## Calculated formation energy and elastic constant C13 of crystals that contain vanadium

The table lists the formation energy and elastic constant C13 of 8 crystals that contain vanadium, calculated with MACE-MPA-0 in MACE.

```
crystal    structure  formation energy (eV/atom)  C13 (GPa)
VCo6Si6       P6/mmm                      -0.457        106
VCrCN         P4/mmm                      -0.478        122
V7Ir          I4/mmm                      -0.251        153
VWN2          P4/mmm                      -0.500        154
TaVCN           P3m1                      -0.565        159
Ti4VCN4          R3m                      -1.489        164
V3Al2MoN2       P3m1                      -0.618        174
NbVN2           P321                      -0.836        182
```

Crystals with a higher formation energy tend to have a lower elastic constant C13. The trend does not hold for V7Ir and VCo6Si6, among others: V7Ir has the higher formation energy of the two (-0.251 eV/atom against -0.457 eV/atom) but a higher elastic constant C13 (153 GPa against 106 GPa). V7Ir has the highest formation energy (-0.251 eV/atom) and Ti4VCN4 the lowest formation energy (-1.489 eV/atom).